The mean nearest-neighbour distance and c-axis product of resistivity and mean free path of 8 crystals that contain copper were computed at the PBEsol level with GPAW. The table below gives the results.

```
crystal,structure,mean nearest-neighbour distance (Å),c-axis product of resistivity and mean free path (×10⁻¹⁶ Ω m²)
LaCu2,P6/mmm,2.69,15.963
TiCoCuPt,P4mm,2.50,63.916
Al2CuRh,P3m1,2.51,9.227
CuAgIrRu,P3m1,2.63,13.725
CuPt3,P4/mmm,2.66,6.138
CuPt3,I4/mmm,2.72,9.676
CuAg3,I4/mmm,2.79,7.941
FeCu,P4/mmm,2.46,7.838
```

Of all entries, TiCoCuPt gave the largest c-axis product of resistivity and mean free path (63.916 ×10⁻¹⁶ Ω m²) and CuPt3 (P4/mmm) the smallest (6.138 ×10⁻¹⁶ Ω m²). Sorting by the mean nearest-neighbour distance did not bring the c-axis product of resistivity and mean free path into any clear order here. The mean nearest-neighbour distance hardly differed between TiCoCuPt (2.50 Å) and Al2CuRh (2.51 Å), while the c-axis product of resistivity and mean free path did: 63.916 ×10⁻¹⁶ Ω m² against 9.227 ×10⁻¹⁶ Ω m².